# A comparison of substitution energy, change in volume per atom and distance to the site's neighbours across chlorine-doped crystals that contain carbon

Listed below are 10 chlorine-doped crystals that contain carbon, each with its substitution energy, change in volume per atom and distance to the site's neighbours, all calculated with PET-MAD-S 1.6 as implemented in UPET.

```
crystal     crystal structure                      defect  substitution energy (eV)  change in volume (%)  mean distance to neighbours (Å)
Nb2WCN2                  P3m1  Cl-doped, cell of 24 atoms                       3.8                   3.0                            2.375
Ti4TaAl2C3                R3m  Cl-doped, cell of 40 atoms                       1.5                   1.3                            2.296
W2C                     P-31m  Cl-doped, cell of 27 atoms                       5.4                   4.2                            2.388
Ti7WC4                    R3m  Cl-doped, cell of 24 atoms                       1.7                   2.2                            2.283
ZrHf2C3                 P-3m1  Cl-doped, cell of 24 atoms                       0.0                   2.7                            2.515
Zr2W2C3                   R3m  Cl-doped, cell of 28 atoms                       1.7                   3.1                            2.508
ZrHfC2                   R-3m  Cl-doped, cell of 28 atoms                      −0.7                   2.6                            2.567
Hf2TiCN2                 P3m1  Cl-doped, cell of 24 atoms                       2.2                   3.5                            2.433
In2TeC                    R3m  Cl-doped, cell of 28 atoms                      −1.0                  −1.0                            2.911
SiC                    P6_3mc  Cl-doped, cell of 32 atoms                       3.7                   3.9                            2.349
```

At the extremes of the table are Cl-doped W2C, whose change in volume per atom of 4.2 % is the largest change in volume per atom listed, and Cl-doped In2TeC, whose change in volume per atom of −1.0 % is the smallest change in volume per atom. A larger change in volume per atom is, for the most part, accompanied by a higher substitution energy. Cl-doped ZrHf2C3 departs from this trend. Its change in volume per atom is larger than that of Cl-doped Ti7WC4 (2.7 % against 2.2 %), yet its substitution energy is lower (0.0 eV against 1.7 eV). A similar exception is presented by Cl-doped ZrHfC2 and Cl-doped Ti4TaAl2C3. Of the two, Cl-doped ZrHfC2 has the larger change in volume per atom (2.6 % and 1.3 %, respectively), while its substitution energy of −0.7 eV is nonetheless lower than the value of 1.5 eV obtained for Cl-doped Ti4TaAl2C3.

Only neutral defects are treated here, and their energies are referenced to the pure elements with which atoms are exchanged.